### Calculated maximum shift of a host atom and outward shift of the neighbours across tungsten vacancies

LAMMPS was used to compute the maximum shift of a host atom and outward shift of the neighbours of 8 tungsten vacancies with EAM. The table collects the results.

\begin{tabular}{lrrrr}
\hline
crystal & crystal structure & defect & max. shift of a host atom (Å) & mean outward shift of neighbours (Å) \\
\hline
ZrW2 & I4\_1/amd & W vacancy, −2.4\% biaxial strain in the (001) plane, cell of 23 atoms & 0.163 & -0.121 \\
TiW & CsCl type & W vacancy, cell of 31 atoms & 0.149 & -0.149 \\
Ta3W4 & R3 & W vacancy (site 2 of 2), cell of 34 atoms & 0.126 & -0.075 \\
TaW & Cmmm & W vacancy, cell of 31 atoms & 0.089 & -0.063 \\
TiW7 & P2/m & W vacancy (site 3 of 4), cell of 31 atoms & 0.077 & -0.057 \\
W6Mo & C2/m & W vacancy (next to 1 Mo and 7 W), cell of 27 atoms & 0.075 & -0.053 \\
W2Mo & P-3m1 & W vacancy, cell of 26 atoms & 0.070 & -0.054 \\
WMo & CsCl type & W vacancy, cell of 31 atoms & 0.068 & -0.056 \\
\hline
\end{tabular}

At the top for maximum shift of a host atom stands the W vacancy in ZrW2, with 0.163 Å. At the bottom stands the W vacancy in WMo, with 0.068 Å. As a rule, the outward shift of the neighbours goes down as the maximum shift of a host atom goes up. It is a tendency, not a law. The W vacancy in W6Mo and the W vacancy in WMo go against the trend. The maximum shift of a host atom is 0.075 Å for the W vacancy in W6Mo and 0.068 Å for the W vacancy in WMo. But the outward shift of the neighbours is -0.053 Å for the W vacancy in W6Mo and -0.056 Å for the W vacancy in WMo, so it is larger for the W vacancy in W6Mo.